# Crystals of space group P4/mmm that contain oxygen compared by band gaps

This table covers 15 crystals of space group P4/mmm that contain oxygen. Its columns hold the band gaps, which we obtain from G0W0@PBE calculations in VASP. PBEsol supplies the relaxed structures on which these calculations rest. The formula fixes the mean atomic mass, so no calculation enters it.

| crystal | mean atomic mass (u) | band gap (eV) |
|---|---|---|
| Ba2ZrPbO6 | 67 | 1.0 |
| CaZnO2 | 34 | 1.6 |
| Ba2ScTaO6 | 60 | 2.5 |
| SrNb2O6 | 41 | 2.7 |
| Ca2ScNbO6 | 31 | 2.8 |
| BaZrAl2O6 | 38 | 3.0 |
| KScTi2O6 | 28 | 3.1 |
| CaZrAl2O6 | 28 | 3.2 |
| BaSrTi2O6 | 42 | 3.2 |
| HfAl2PbO6 | 54 | 3.3 |
| Sr2ZrTiO6 | 41 | 3.5 |
| CaZr2SnO6 | 44 | 3.5 |
| SrZr2SnO6 | 48 | 3.8 |
| LaYAl2O6 | 38 | 4.6 |
| Mg3ZnO4 | 25 | 4.6 |

The mean atomic mass does not follow the band gap in any clear way across these crystals. Splitting the table, we find a mean band gap of 2.4 eV among the 4 crystals that contain barium and 3.3 eV among the remaining ones.